The table below lists the shear modulus, formation energy, elastic constant C33 and elastic constant C13 of 9 crystals of space group R3m, all calculated with PBE+D3(BJ) in VASP 6.6.1.

```
crystal,shear modulus (GPa),formation energy (eV/atom),C33 (GPa),C13 (GPa)
CdPbTe2,6,-0.1350,26,8.9
Mg2SbI,9,-0.4867,26,9.3
NbSeS,33,-1.0141,70,10.0
HfTeS,12,-1.0821,39,11.9
Mg2AsBr,10,-0.7466,33,14.4
ScSbSe3,25,-0.9728,59,20.1
BiAsTe2S,27,-0.1848,47,27.0
BiSbTe3,25,-0.1761,52,28.1
InBPN,76,-0.2012,344,61.3
```

Of all the entries, HfTeS shows the lowest formation energy and CdPbTe2 the highest, with values of -1.0821 eV/atom and -0.1350 eV/atom respectively. No clear connection between the elastic constant C33 and the formation energy can be seen among these crystals.